Below you'll find defect formation energy, density of states near the Fermi level and outward shift of the neighbours for 15 point defects in crystals that contain molybdenum. These are calculated values. I used VASP with PBEsol.

| crystal | crystal structure | defect | defect formation energy (eV) | DOS within 0.4 eV of the Fermi level (states/eV per atom) | mean outward shift of neighbours (Å) |
|---|---|---|---|---|---|
| MoB4 | Immm | Mo vacancy, cell of 24 atoms | 5.20 | 0.2 | -0.05 |
| MoSi2C3 | P3m1 | C vacancy (site 5 of 6), cell of 47 atoms | 0.23 | 0.3 | -0.26 |
| W2MoSi6 | Fmmm | Mo-on-Si antisite (next to 1 Mo, 5 Si and 4 W), cell of 27 atoms | 3.74 | 0.3 | 0.02 |
| Ti2NbAl12Mo | Pmmm | Mo-on-Al antisite (site 6 of 6), cell of 32 atoms | 1.59 | 0.4 | -0.03 |
| ReMoTe2S2 | Imm2 | Te vacancy (next to 1 Mo and 2 Re), cell of 23 atoms | 2.39 | 0.4 | 0.04 |
| MoP | P6_3/mmc | P-on-Mo antisite (site 2 of 2), cell of 32 atoms | 4.99 | 0.4 | -0.01 |
| AlGaMo6 | Pm-3 | Al-on-Ga antisite, cell of 32 atoms | -0.20 | 0.4 | 0.00 |
| Hf2Mo2C3 | R3m | Hf vacancy (3-fold site), cell of 27 atoms | 4.25 | 0.5 | -0.07 |
| Ta2WMoP4 | Cm | P vacancy (next to 1 Mo, 2 Ta and 3 W), cell of 23 atoms | 3.75 | 0.5 | 0.01 |
| Pt6WMo2 | C2/m | W-on-Mo antisite, cell of 27 atoms | 0.08 | 0.5 | 0.00 |
| W3Mo5 | C2/m | Mo-on-W antisite (next to 4 Mo and 4 W), cell of 32 atoms | -0.03 | 0.6 | 0.00 |
| WMo3 | P4/mmm | W-on-Mo antisite (next to 8 Mo), cell of 32 atoms | 0.00 | 0.6 | 0.00 |
| AlPtMo6 | Pm-3 | Mo-on-Pt antisite, cell of 32 atoms | 1.11 | 0.7 | 0.00 |
| PtMo | WC type | Mo-on-Pt antisite, −1% biaxial strain in the (0001) plane, cell of 36 atoms | 0.61 | 0.8 | -0.01 |
| Co4WMo | F-43m | Co-on-Mo antisite, cell of 24 atoms | 0.64 | 1.5 | -0.03 |

I looked for a relation between outward shift of the neighbours and defect formation energy. In this table there isn't a clear one. The C vacancy in MoSi2C3 has the smallest outward shift of the neighbours here, -0.26 Å. At the other end is the Te vacancy in ReMoTe2S2, with 0.04 Å.

The defects are neutral. Their energies are for atoms exchanged with the pure elements.